## Crystals of space group I4/m that contain oxygen: density and mean nearest-neighbour distance

Using MACE-MPA-0 in MACE, we calculated the density and mean nearest-neighbour distance of 11 crystals of space group I4/m that contain oxygen, and the results are listed below. The mean atomic mass is not a calculated result. It follows directly from the formula.

```
crystal,mean atomic mass (u),density (g/cm³),mean nearest-neighbour distance (Å)
Lu2ScAlO6,51.8,7.75,1.976
Mg2ZrTiO6,28.4,3.99,2.029
La2AlGaO6,47.1,6.73,2.043
PbZrO3,69.3,6.32,2.049
Y2ScTiO6,36.7,5.04,2.064
Ca2ZrTiO6,31.5,4.16,2.083
La2TiPbO6,62.9,6.97,2.102
Sr2ZrTiO6,41.0,5.12,2.127
Ba2CaWO6,59.5,6.38,2.174
La2SnPbO6,70.0,7.35,2.175
Ba2ZrPbO6,66.9,7.01,2.270
```

On the whole, mean atomic mass and density go together here: where the mean atomic mass is higher, the density is usually higher too. Exceptions exist. For PbZrO3, the mean atomic mass is 69.3 u and the density 6.32 g/cm³, for Lu2ScAlO6 they are 51.8 u and 7.75 g/cm³, so the mean atomic mass of PbZrO3 is higher while its density is lower. Comparing PbZrO3 and Lu2ScAlO6, PbZrO3 has heavier atoms but still ends up less dense. The roomier packing of PbZrO3 (18.2 Å³ per atom, versus 11.1 Å³) is what does it, since density is mean atomic mass divided by volume per atom. The series Mg2ZrTiO6 3.99 g/cm³, Ca2ZrTiO6 4.16 g/cm³, Sr2ZrTiO6 5.12 g/cm³ swaps a single element for the next one down the same group, and the density goes up each time.